## Crystals of two elements: band gap, mean nearest-neighbour distance and density

The table below lists the band gap, mean nearest-neighbour distance and density of 7 crystals of two elements, calculated with LAK in VASP 6.6.1.

| crystal | band gap (eV) | mean nearest-neighbour distance (Å) | density (g/cm³) |
|---|---|---|---|
| TiAu (P4/nmm) | 0.00 | 2.75 | 11.5 |
| NiRu (R-3m) | 0.00 | 2.61 | 10.4 |
| Nb2N (P-31m) | 0.00 | 2.18 | 8.0 |
| RbI (rock salt) | 4.31 | 3.68 | 3.5 |
| CaO (rock salt) | 4.33 | 2.42 | 3.3 |
| Mg2Ge (antifluorite) | 0.72 | 2.77 | 3.1 |
| CO2 (P6_422) | 7.09 | 1.39 | 3.0 |

On the whole, the density is lower where the band gap is larger, though the tendency is not strict. Comparing RbI with Mg2Ge gives a counterexample. The band gap is larger for RbI (4.31 eV against 0.72 eV), while the density is higher (3.5 g/cm³ against 3.1 g/cm³).